# Results for films that contain copper: work function and density of states near the Fermi level

Calculations with r2SCAN, run in the unnamed code, provide the work function and density of states near the Fermi level of the 11 films that contain copper below. Before these calculations, a relaxation with PBEsol fixed the crystal structures.

<table>
<tr><th>crystal</th><th>crystal structure</th><th>film</th><th>work function (eV)</th><th>DOS within 0.2 eV of the Fermi level (states/eV per atom)</th></tr>
<tr><td>ScCuSi(10-10)</td><td>P-62m</td><td>11.0 Å</td><td>3.137</td><td>0.252</td></tr>
<tr><td>Al4CuIr(100)</td><td>I422</td><td>9.0 Å</td><td>4.300</td><td>0.395</td></tr>
<tr><td>CuAuSn8(100)</td><td>C222</td><td>12.9 Å</td><td>4.334</td><td>0.432</td></tr>
<tr><td>CoCu(11-20)</td><td>WC type</td><td>4.9 Å</td><td>4.439</td><td>0.534</td></tr>
<tr><td>CuAu5Sn6(10-10)</td><td>P-3m1</td><td>3.7 Å</td><td>4.471</td><td>0.566</td></tr>
<tr><td>CuAuSb(010)</td><td>Pmm2</td><td>6.3 Å</td><td>4.662</td><td>0.511</td></tr>
<tr><td>Al2Ni3Cu4(010)</td><td>–</td><td>11 Å, Al at the surface</td><td>4.668</td><td>0.509</td></tr>
<tr><td>Al5Cu4Ag(010)</td><td>Cm</td><td>6.1 Å</td><td>4.723</td><td>0.293</td></tr>
<tr><td>Zn2NiCu(110)</td><td>Pmmm</td><td>10.4 Å</td><td>4.799</td><td>0.414</td></tr>
<tr><td>AlNiCu(110)</td><td>I4mm</td><td>12.3 Å</td><td>4.843</td><td>0.422</td></tr>
<tr><td>CuAsS(001)</td><td>Pnma</td><td>8.0 Å</td><td>4.998</td><td>0.527</td></tr>
</table>

The table reveals no clear link between the work function and the density of states near the Fermi level.